The data set covers 14 crystals of three elements. For each of them it gives the band gap and transverse speed of sound, calculated with r2SCAN+SOC using the unnamed plane-wave code.

| crystal | structure | band gap (eV) | transverse speed of sound (km/s) |
|---|---|---|---|
| Y2InPb5 | I4/mmm | 0.0 | 1.185 |
| Cs2SnBr6 | Fm-3m | 1.7 | 1.210 |
| ZnHg2Te3 | C2 | 0.8 | 1.312 |
| Cs2SnCl6 | Fm-3m | 3.2 | 1.373 |
| PdMoSi2 | P4/mmm | 0.0 | 1.784 |
| Na2CdGe | F-43m | 0.0 | 2.072 |
| Sr3BiAs | Pm-3m | 0.0 | 2.147 |
| PdRuSi2 | P4/mmm | 0.0 | 2.511 |
| Sr3BiN | Pm-3m | 0.4 | 2.648 |
| Ga3In2As5 | C2 | 0.4 | 2.671 |
| TiSiO4 | C2 | 4.1 | 2.698 |
| GaIn3N4 | Pm | 0.3 | 3.118 |
| AlIn3N4 | Pm | 0.7 | 3.309 |
| Y2Al5In | I4/mmm | 0.0 | 3.828 |

The highest transverse speed of sound in the table belongs to Y2Al5In, at 3.828 km/s, and the lowest to Y2InPb5, at 1.185 km/s. In this table, transverse speed of sound and band gap show no clear relation. With transverse speed of sound values of 2.671 km/s and 2.698 km/s, Ga3In2As5 and TiSiO4 are almost alike in this respect. Their band gap, however, differs clearly, at 0.4 eV and 4.1 eV. Averaged over the 3 crystals that contain nitrogen, the transverse speed of sound is 3.025 km/s, against 2.072 km/s for the rest.